Listed below are 9 crystals that contain oxygen together with their minimum direct gap and effective electron mass. These quantities were computed at the mBJ level, and VASP was used for all calculations. Prior to these calculations, all structures were relaxed at the PBEsol level.

| crystal | structure | minimum direct gap (eV) | electron mass (mₑ) |
|---|---|---|---|
| Si2CO6 | C2 | 8.73 | 0.60 |
| YAl3O6 | R3 | 6.77 | 0.59 |
| ZrO2 | I4_1/amd | 5.13 | 0.76 |
| ScInO3 | Cm | 4.71 | 0.54 |
| LiInO2 | P4_12_12 | 3.62 | 0.49 |
| TiCdH2O4 | Pm | 3.57 | 2.98 |
| ScNbO4 | Cmmm | 3.12 | 0.95 |
| ScGaCu2O4 | P-3m1 | 2.50 | 0.58 |
| ScGaCu2O4 | C2/m | 1.81 | 0.62 |

For the crystals in the table, the minimum direct gap gives no clear indication of the effective electron mass. The minimum direct gap ranges from 1.81 eV for ScGaCu2O4 (C2/m) to 8.73 eV for Si2CO6. Averaged over the 4 crystals that contain scandium, the minimum direct gap is 3.04 eV. For the rest of the table, the average is 5.56 eV.